## Comparison of maximum atomic spin moment and maximum gap near the Fermi level across point defects in crystals that contain oxygen

The values of maximum atomic spin moment and maximum gap near the Fermi level shown here for 14 point defects in crystals that contain oxygen come from HSE06@PBE calculations carried out in GPAW 26.7.0. The geometries used here come from an earlier relaxation with PBEsol.

```
crystal    crystal structure                                                              defect  max. spin moment of an atom (μB)  max. gap near the Fermi level (eV)
LiAlO2                  R-3m  Ge-doped, +1% biaxial strain in the (0001) plane, cell of 52 atoms                             0.273                                 4.4
ZrO2                P4_2/nmc                                        Zr vacancy, cell of 47 atoms                             0.381                                 4.0
LaYO3                   P3m1                                                              25% Zr                             0.179                                 4.0
Li3TaO4               Pmn2_1                                   Ta interstitial, cell of 33 atoms                             0.365                                 3.8
MgZnAl4O8              F-43m                                                             3.12% N                             0.240                                 3.4
LuBO3                   R-3c                                                            16.7% Cl                             0.099                                 3.2
LaYNb2O8                  C2                          Nb vacancy (site 2 of 2), cell of 23 atoms                             0.267                                 3.2
ZrSi3O8                   C2                                           N-doped, cell of 24 atoms                             0.282                                 3.1
Y2TaNbO8                  C2                                           N-doped, cell of 24 atoms                             0.252                                 2.6
SiGeO4                   I-4                                          Sb-doped, cell of 30 atoms                             0.209                                 2.5
RbTaO3                  C2/m                                                             8.33% N                             0.252                                 2.4
SiGeN2O                 P2_1                                                             12.5% S                             0.193                                 2.0
PdSeO4                  C2/c                                                              25% Ag                             0.395                                 1.7
Si3GeO8                 P2/m                                                             6.25% P                             0.288                                 1.4
```

The maximum atomic spin moment ranges from 0.099 μB for LuBO3 with 16.7% Cl up to 0.395 μB for PdSeO4 with 25% Ag. The table shows no clear relationship between the maximum atomic spin moment and the maximum gap near the Fermi level.